# Overview of the calculated density, effective electron mass and formation energy of crystals of space group Cm

Calculations with PBE, carried out in the unnamed plane-wave code, provided the density, effective electron mass and formation energy of the 10 crystals of space group Cm given in the table. Mean atomic masses were obtained from the chemical formulas rather than from the calculations.

| crystal | density (g/cm³) | electron mass (mₑ) | mean atomic mass (u) | formation energy (eV/atom) |
|---|---|---|---|---|
| AlInSbP | 4.4 | 0.06 | 73.6 | -0.231 |
| Al6Sb3As2P | 3.7 | 0.11 | 59.0 | -0.302 |
| Al6SbAs3P2 | 3.4 | 0.18 | 47.5 | -0.456 |
| Zn4Cd2Te3S3 | 5.0 | 0.10 | 80.4 | -0.546 |
| Sc2Ga2InN5 | 6.1 | 0.20 | 41.4 | -0.626 |
| ScAl2GaB2N6 | 3.9 | 0.97 | 22.9 | -0.898 |
| Na4SiGeS6 | 2.1 | 1.48 | 32.1 | -0.926 |
| Mg2ZnCdSe4 | 4.2 | 0.14 | 67.8 | -0.949 |
| Zn4CdGeO6 | 5.5 | 0.79 | 45.2 | -1.219 |
| Y4AlGaN6 | 4.8 | 0.29 | 44.7 | -1.224 |

The effective electron mass ranges from 0.06 mₑ for AlInSbP to 1.48 mₑ for Na4SiGeS6. In general, a larger effective electron mass is accompanied by a lower mean atomic mass. This trend is not followed by Zn4CdGeO6 and Sc2Ga2InN5. For Zn4CdGeO6, the effective electron mass is 0.79 mₑ and the mean atomic mass is 45.2 u, while for Sc2Ga2InN5 they are 0.20 mₑ and 41.4 u. Thus the effective electron mass of Zn4CdGeO6 is larger, but its mean atomic mass is higher. When the crystals are divided according to whether they contain phosphorus, the mean effective electron mass is 0.12 mₑ for the 3 that do and 0.57 mₑ for those that do not.